The following 13 indium vacancies are listed with their defect formation energy and maximum shift of a host atom, as calculated in VASP with PBE.

| crystal | crystal structure | defect | defect formation energy (eV) | max. shift of a host atom (Å) |
|---|---|---|---|---|
| NaSrIn3P4 | P-43m | In vacancy, cell of 35 atoms | 3.109 | 0.8 |
| GaIn2BiO6 | R3 | In vacancy (site 1 of 2), cell of 29 atoms | 5.282 | 0.6 |
| AlGaInN3 | P3m1 | In vacancy (site 2 of 2), cell of 35 atoms | 5.361 | 0.2 |
| In4TeSeS2 | – | In vacancy (next to 1 In, 1 S and 2 Te), sheet, cell of 31 atoms | 2.092 | 1.4 |
| GaInCdO4 | Imma | In vacancy, cell of 27 atoms | 7.974 | 0.2 |
| Sc3InN4 | Fmmm | In vacancy, cell of 31 atoms | 4.372 | 0.1 |
| GaInSbAs | P3m1 | In vacancy, cell of 35 atoms | 2.652 | 0.4 |
| InAgAu3 | P3m1 | In vacancy, cell of 29 atoms | 1.380 | 0.3 |
| AlIn3O6 | R3 | In vacancy (site 2 of 3), cell of 39 atoms | 7.351 | 0.4 |
| AgInTe2 | R3m | In vacancy, cell of 27 atoms | 1.492 | 0.3 |
| GaIn2Te3 | P-3m1 | In vacancy, cell of 23 atoms | 0.425 | 0.2 |
| GaIn2Sb2As | P3m1 | In vacancy (next to 3 As and 1 Sb), cell of 23 atoms | 2.593 | 0.3 |
| ScInN2 | R-3m | In vacancy, cell of 27 atoms | 4.252 | 0.1 |

No clear connection between maximum shift of a host atom and defect formation energy is apparent here. Defect formation energy ranges from 0.425 eV for the In vacancy in GaIn2Te3 to 7.974 eV for the In vacancy in GaInCdO4.

Defect energies are for neutral defects, with atoms exchanged with the pure elements.